Below are calculated band gap, volume per atom and shear modulus for 9 crystals of three elements. The values come from LDA calculations run in GPAW 26.7.0.

```
crystal,structure,band gap (eV),volume per atom (Å³),shear modulus (GPa)
Cu3PSe4,P-43m,0.000,19.631,24.81
CdPb2Se3,P-3m1,0.173,25.335,25.75
Ba2SnS3,P-3m1,1.322,28.521,26.98
Al3InSb4,P-4m2,0.965,29.466,28.31
SrLiAs,P-6m2,0.592,22.692,31.13
Al2AuPd,Heusler,0.000,14.613,37.63
LuPdSb,half-Heusler,0.201,21.505,53.10
TaVF,Cm,0.000,12.907,67.74
TiSi4C5,R3m,1.094,10.654,92.10
```

Where the volume per atom is larger, the shear modulus is usually lower. Al3InSb4 has a larger volume per atom than Cu3PSe4, 29.466 Å³ against 19.631 Å³, but a higher shear modulus, 28.31 GPa against 24.81 GPa. This runs against the trend. In the table, Cu3PSe4 has the lowest shear modulus, 24.81 GPa, and TiSi4C5 the highest, 92.10 GPa.

Band gaps from LDA typically fall below experimental values.